For 9 films that contain cadmium, mean nearest-neighbour distance and surface energy were calculated with PET-MAD-S 1.6 using UPET 0.3.1. The results are tabulated below.

```
crystal            crystal structure    film  mean nearest-neighbour distance (Å)  surface energy (J/m²)
CaCdF4(100)                     Pmmn   7.8 Å                                2.268                    0.7
CdF2(111)                   fluorite   9.5 Å                                2.326                    0.5
MgZn3CdSe5(11-20)                R3m   4.1 Å                                2.406                    0.3
Cd2SeS(11-20)                   P3m1   8.4 Å                                2.520                    0.3
Cd2AsCl(11-20)                   R3m   4.4 Å                                2.530                    0.2
Mg4CdSe5(11-20)                  R3m   8.5 Å                                2.531                    0.5
AlCd(10-10)                     R-3m   4.3 Å                                2.823                    0.7
CdAg(11-20)                  WC type   9.0 Å                                2.850                    0.8
BaCd2Sb2(10-11)                P-3m1  11.2 Å                                2.972                    0.4
```

The surface energy ranges from 0.2 J/m² for Cd2AsCl(11-20) to 0.8 J/m² for CdAg(11-20). There is no evident relation between the surface energy and the mean nearest-neighbour distance among the crystals listed.